Logged here are 8 crystals of three elements with their mean nearest-neighbour distance and bulk modulus, computed at the PBE level using VASP. No calculation was needed for the mean atomic mass, which is fixed by the formula.

```
crystal           mean nearest-neighbour distance (Å)  mean atomic mass (u)  bulk modulus (GPa)
TaCdSe2 (P-6m2)                                 2.711                   113               37.79
Sc5InN6 (C2/m)                                  2.244                    35              191.80
Ba4SeO3 (Pm-3m)                                 2.977                    85               51.78
TaPO (P2_1/c)                                   2.181                    76              149.65
Zn6Se5S (Cm)                                    2.441                    68               58.68
BPC2 (P222_1)                                   1.711                    16              250.74
Y2PS (P4/mmm)                                   2.795                    60               90.65
InCuTe2 (P4/mmm)                                2.942                   108               53.32
```

By and large, the bulk modulus falls as the mean atomic mass rises. Crystals whose mean atomic mass is higher tend to have a bulk modulus that is lower. Compare TaPO and Zn6Se5S. Although TaPO has the higher mean atomic mass (76 u, with 68 u for Zn6Se5S), its bulk modulus is higher, at 149.65 GPa against 58.68 GPa.

Of the crystals listed, BPC2 has the highest bulk modulus, at 250.74 GPa, whilst TaCdSe2 has the lowest, at 37.79 GPa. The 3 crystals that contain selenium have a mean bulk modulus of 49.42 GPa, against 147.23 GPa for the others.